Table of ionisation energy and band gap for films with (0001) faces

The table lists the ionisation energy and band gap of 6 films with (0001) faces, calculated with HSE06+D3(BJ) in VASP. Before these calculations, all structures were relaxed with PBEsol.

| crystal | crystal structure | film | ionisation energy (eV) | band gap (eV) |
|---|---|---|---|---|
| Te(0001) | P3_121 | 5.9 Å | 5.61 | 0.880 |
| In2O3(0001) | P3_121 | 9.8 Å | 7.96 | 1.783 |
| In2S3(0001) | R-3c | 5.9 Å | 6.50 | 2.364 |
| SnO2(0001) | P3_121 | 8.3 Å | 8.59 | 3.410 |
| Gd2O3(0001) | P-3m1 | 17.5 Å | 6.96 | 5.276 |
| SiO2(0001) | P3_121 | 9.1 Å | 9.59 | 5.476 |

The largest band gap belongs to SiO2(0001) and the smallest band gap to Te(0001). Crystals with a higher ionisation energy tend to have a larger band gap as well. In2O3(0001) and In2S3(0001) do not follow this: In2O3(0001) has the higher ionisation energy (7.96 eV against 6.50 eV), but its band gap is smaller (1.783 eV against 2.364 eV).